# Bismuth-doped crystals: substitution energy, distance to the site's neighbours, change in volume per atom and density of states near the Fermi level

Below are 9 bismuth-doped crystals with their substitution energy, distance to the site's neighbours, change in volume per atom and density of states near the Fermi level. We computed them with r2SCAN, using the unnamed plane-wave code.

| crystal | crystal structure | defect | substitution energy (eV) | mean distance to neighbours (Å) | change in volume (%) | DOS within 0.4 eV of the Fermi level (states/eV per atom) |
|---|---|---|---|---|---|---|
| Cu3SbS4 | I-42m | Bi-doped, cell of 32 atoms | 0.23 | 2.6084 | 1.16 | 0.4 |
| Mg6GaSb | Pmm2 | Bi-doped, cell of 32 atoms | 0.29 | 3.1883 | 0.95 | 0.4 |
| NbTe2 | C2/m | Bi-doped, cell of 27 atoms | 1.29 | 2.9363 | -0.42 | 0.5 |
| Mo3Sn | Pm-3n | Bi-doped, cell of 32 atoms | 1.79 | 2.8838 | 0.59 | 0.6 |
| NiSi | P2_13 | Bi-doped, cell of 32 atoms | 3.19 | 2.8122 | 7.51 | 0.3 |
| TiMo3N4 | P-6m2 | Bi-doped, cell of 32 atoms | 5.87 | 2.4298 | 4.02 | 0.4 |
| MoP | WC type | Bi-doped, cell of 36 atoms | 6.14 | 2.6694 | 3.55 | 0.4 |
| TaC | rock salt | Bi-doped, cell of 54 atoms | 7.52 | 2.3341 | 1.64 | 0.3 |
| Hf4TiC2N3 | R3m | Bi-doped, cell of 30 atoms | 8.51 | 2.4468 | 2.66 | 0.3 |

Of all crystals here, Bi-doped Hf4TiC2N3 has the highest substitution energy (8.51 eV) and Bi-doped Cu3SbS4 the lowest substitution energy (0.23 eV). Crystals with a higher substitution energy mostly have a smaller distance to the site's neighbours. Not all crystals follow this. Bi-doped Mo3Sn has a higher substitution energy than Bi-doped Cu3SbS4, 1.79 eV against 0.23 eV. Its distance to the site's neighbours, 2.8838 Å, is still larger than the 2.6084 Å of Bi-doped Cu3SbS4.

Defect energies are for neutral defects, with atoms exchanged with the pure elements.